## Mean nearest-neighbour distance and maximum atomic spin moment of crystals of space group Cmcm

For 9 crystals of space group Cmcm we calculated mean nearest-neighbour distance and maximum atomic spin moment with PBEsol, using VASP 6.6.1, and collected the results in the table. The column for mean atomic mass is taken from the formula, not from the calculations.

| crystal | mean nearest-neighbour distance (Å) | max. spin moment of an atom (μB) | mean atomic mass (u) |
|---|---|---|---|
| VSe | 2.552 | 2.1 | 65 |
| NaCoCl3 | 2.477 | 2.5 | 38 |
| Fe2CoPd | 2.429 | 2.7 | 69 |
| MnHSe2 | 2.101 | 3.1 | 53 |
| NaNiF3 | 2.054 | 1.7 | 28 |
| Ca3Mn2O7 | 1.981 | 2.6 | 29 |
| VCdO3 | 1.860 | 1.0 | 42 |
| VHO2 | 1.596 | 1.8 | 21 |
| CoSO4 | 1.566 | 2.6 | 26 |

For the mean nearest-neighbour distance, the two ends of the table are CoSO4 at 1.566 Å and VSe at 2.552 Å. In most pairs, the crystal with the higher mean atomic mass also has the larger mean nearest-neighbour distance. An exception appears with MnHSe2 (mean atomic mass 53 u, mean nearest-neighbour distance 2.101 Å) and NaCoCl3 (mean atomic mass 38 u, mean nearest-neighbour distance 2.477 Å): the crystal with the higher mean atomic mass, MnHSe2, has the smaller mean nearest-neighbour distance.